The table lists the effective electron mass and band gap of 17 crystals of three elements, calculated with PBE+D3(BJ) in Quantum ESPRESSO. Geometries were taken from a prior relaxation with PBEsol. Unlike the other quantities, the mean atomic mass is obtained from the formula rather than from the calculations.

```
crystal,structure,mean atomic mass (u),electron mass (mₑ),band gap (eV)
BaSrO4,Pmn2_1,48,1.100,2.546
RbAgO,P4/nmm,70,0.679,0.534
SiPbS4,I-4,61,0.600,0.854
Cs2HgS2,Pbam,106,0.583,2.328
Li3Cl2F,I4/mmm,18,0.561,6.225
SiGeO4,F-43m,27,0.494,4.294
Si3GeO8,P2/m,24,0.465,3.920
Si3GeO8,C2/m,24,0.451,3.918
SiSnS4,I-4,46,0.436,2.170
B8P3N5,Cm,16,0.415,1.089
K4HI3,P4/mmm,67,0.385,3.280
Na3BrCl2,P-6m2,37,0.381,3.990
Si3Ge3N8,R3,30,0.348,2.965
Be4TeSe3,P-43m,50,0.318,2.004
B2PN,P-4m2,17,0.272,0.428
CuAg3S2,Ibam,75,0.240,0.770
ZnCdTe2,P3m1,108,0.079,0.883
```

The band gap shows no systematic dependence on the effective electron mass among these crystals. The effective electron mass of BaSrO4, 1.100 mₑ, is the largest effective electron mass in the set. At the other end lies ZnCdTe2, with 0.079 mₑ. Separating the 5 crystals that contain oxygen from the others gives mean effective electron mass values of 0.638 mₑ and 0.385 mₑ, respectively.